### Calculated band gap, effective hole mass and effective electron mass of crystals of two elements

For 9 crystals of two elements, the band gap, effective hole mass and effective electron mass come from calculations with mBJ in VASP. The table collects them. The crystal structures were relaxed beforehand with another method, r2SCAN. The mean atomic mass column is not computed. It is fixed by the chemical formula.

```
crystal    structure  mean atomic mass (u)  band gap (eV)  hole mass (mₑ)  electron mass (mₑ)
Ru2Ge3         P-4c2                 84.01          0.330            0.26               1.914
TiO2            Pbca                 26.62          3.223            1.86               1.892
Ga4Cl7          R-3m                 47.91          3.650            3.48               1.047
Mg3P2          P-3m1                 26.97          1.904            0.41               0.371
AlAs     zinc blende                 50.95          2.177            0.31               0.355
MgS           P6_3mc                 28.18          5.063            1.02               0.341
Si5Sn         P2_1/m                 43.19          0.778            0.28               0.296
ZnS         wurtzite                 48.72          3.844            0.61               0.272
HgS         wurtzite                116.33          0.710            0.26               0.092
```

Crystals with a larger band gap mostly have a larger effective hole mass as well. MgS and Ga4Cl7 go against this. MgS has a larger band gap (5.063 eV against 3.650 eV), yet its effective hole mass is smaller (1.02 mₑ against 3.48 mₑ).